**Calculated mean nearest-neighbour distance and surface energy of films with (001) faces**

The mean nearest-neighbour distance and surface energy shown here for 13 films with (001) faces were not measured but calculated, with PET-OMat-S as implemented in UPET.

```
crystal	crystal structure	film	mean nearest-neighbour distance (Å)	surface energy (J/m²)
ZrN(001)	rock salt	13.7 Å	2.25	1.159
Si(001)	I4_1/amd	6.6 Å	2.43	0.801
ScGe(001)	Cmcm	5.6 Å	2.68	1.202
TaNb2C3(001)	I4/mmm	20.0 Å	2.20	1.222
TaC(001)	rock salt	13.4 Å	2.19	1.189
ZrTiO4(001)	P2/c	5.2 Å	1.91	0.959
MnFe2Co2(001)	C2/m	4.5 Å	2.38	2.753
Au4Pd(001)	C2/m	12.0 Å	2.82	0.864
MgAl2Cu(001)	Cmcm	7.1 Å	2.54	1.362
NiAs2(001)	Pnnm	8.8 Å	2.30	0.961
TiN(001)	rock salt	8.5 Å	2.06	1.102
HfSi2(001)	Cmcm	5.5 Å	2.54	1.606
In(001)	I-43d	9.0 Å	3.09	0.357
```

For these crystals, the mean nearest-neighbour distance was not a useful guide to the surface energy, as the two showed no clear relation. Among these crystals, ZrTiO4(001) had the smallest mean nearest-neighbour distance (1.91 Å) and In(001) the largest (3.09 Å).